For 6 crystals of space group Imma, formation energy, volume per atom and minimum direct gap were calculated with r2SCAN+rVV10 in the unnamed plane-wave code. The table sums up what came out.

```
crystal,formation energy (eV/atom),volume per atom (Å³),minimum direct gap (eV)
Ge2SnN4,-0.015,10.932,1.228
LiBiTeO6,-1.130,15.288,0.897
LiMoBiO6,-1.535,15.677,1.991
LiWBiO6,-1.665,15.713,2.021
PtSnS4,-0.567,21.781,1.322
PtSnSe4,-0.445,24.912,0.586
```

For volume per atom, the range runs from 10.932 Å³ for Ge2SnN4 up to 24.912 Å³ for PtSnSe4. Knowing the volume per atom of a crystal here tells you little about its formation energy.